Results for crystals of two elements: maximum atomic spin moments

For this table we calculated the maximum atomic spin moments of 13 crystals of two elements, using r2SCAN as implemented in the unnamed code. The geometries going into these calculations come from a prior relaxation with PBEsol. Keep in mind that the mean atomic mass comes from the chemical formula, not from the calculations.

| crystal | mean atomic mass (u) | max. spin moment of an atom (μB) |
|---|---|---|
| Co2Si (Pnma) | 49 | 1.04 |
| CoW (WC type) | 121 | 1.06 |
| FeSb3 (Im-3) | 105 | 1.21 |
| Ti3Sn (Fm-3m) | 66 | 1.25 |
| MgCo2 (P6_3/mmc) | 47 | 1.83 |
| CoCu4 (I4/m) | 63 | 1.84 |
| Co3Pd (P-6m2) | 71 | 1.98 |
| Co3Ir (P-6m2) | 92 | 1.99 |
| Cr2O3 (R-3c) | 30 | 2.29 |
| MnO2 (rutile) | 29 | 2.38 |
| FeTe (Cmcm) | 92 | 2.39 |
| FePb (P2_13) | 132 | 2.83 |
| FeO (rock salt) | 36 | 3.51 |

- The largest maximum atomic spin moment in this set belongs to FeO (3.51 μB). The smallest belongs to Co2Si (1.04 μB).
- In this table, mean atomic mass and maximum atomic spin moment do not appear to be related in any clear way.
- The 3 crystals that contain oxygen have a mean maximum atomic spin moment of 2.73 μB. The others average 1.74 μB.